# Crystals of space group P4/mmm that contain nitrogen and their lattice parameter a, density of states near the Fermi level and Fermi velocity

For 11 crystals of space group P4/mmm that contain nitrogen, the lattice parameter a, density of states near the Fermi level and Fermi velocity were calculated with AM05. The program used was SIESTA 5.4.2. The table below shows the results.

```
crystal,a (Å),DOS within 0.2 eV of the Fermi level (states/eV per atom),mean Fermi velocity (×10⁵ m/s)
Hf2CN,3.22,0.21,9.219
Nb2CN,3.12,0.41,8.371
Zr2CN,3.26,0.25,8.095
ZrInCN,3.25,0.21,7.451
Ti2CN,3.01,0.30,6.190
TiInCN,3.14,0.33,5.273
HfMoN2,3.11,0.60,5.133
ZrMoN2,3.13,0.62,5.113
VMoN2,2.97,0.81,3.970
CrMoN2,2.98,0.73,3.812
CrInCN,3.15,0.57,3.451
```

- Among these crystals, the lattice parameter a ranges from 2.97 Å for VMoN2 to 3.26 Å for Zr2CN.
- The density of states near the Fermi level and the lattice parameter a tend to move in opposite directions: a higher density of states near the Fermi level usually goes with a smaller lattice parameter a.
- The tendency does not hold for ZrMoN2 and Ti2CN. For ZrMoN2, the density of states near the Fermi level is 0.62 states/eV per atom and the lattice parameter a is 3.13 Å. For Ti2CN, they are 0.30 states/eV per atom and 3.01 Å. So ZrMoN2 has the higher density of states near the Fermi level but the larger lattice parameter a.
- The series Ti2CN 3.01 Å, Zr2CN 3.26 Å, Hf2CN 3.22 Å differs in one element only, which moves down a group of the periodic table. Along the series the lattice parameter a goes up at some steps and down at others.
- The mean lattice parameter a is 3.21 Å for the 3 crystals that contain zirconium and 3.09 Å for the crystals that do not.